Table of maximum zone-centre phonon frequency without LO shift and density for crystals that contain zirconium

For 9 crystals that contain zirconium, the maximum zone-centre phonon frequency without LO shift and density were calculated with PET-OMat-S, using UPET, and the results are collected in the table.

| crystal | structure | max. phonon at Γ, no LO shift (cm⁻¹) | density (g/cm³) |
|---|---|---|---|
| Zr2TaWN2 | P4mm | 504.37 | 10.82 |
| ZrWN | P3m1 | 546.16 | 11.40 |
| Zr2Hf3Ti2Si5 | C2 | 336.12 | 7.47 |
| Zr4BS2N | P-3m1 | 567.46 | 5.98 |
| SrZrTe3 | P6_3/mmc | 223.15 | 5.52 |
| ZrHfS4 | P2_1/m | 341.90 | 5.42 |
| ZrFe2PbO6 | R3 | 621.40 | 6.73 |
| ZrNi7Si8 | Cmmm | 384.60 | 6.20 |
| Zr4V4ReW3 | C2/m | 316.19 | 10.31 |

The highest maximum zone-centre phonon frequency without LO shift in this set belongs to ZrFe2PbO6 (621.40 cm⁻¹) and the lowest to SrZrTe3 (223.15 cm⁻¹). For this set of crystals, knowing the density says little about the maximum zone-centre phonon frequency without LO shift. Averaged over the 3 crystals that contain nitrogen, the maximum zone-centre phonon frequency without LO shift is 539.33 cm⁻¹, and over the remaining ones it is 370.56 cm⁻¹.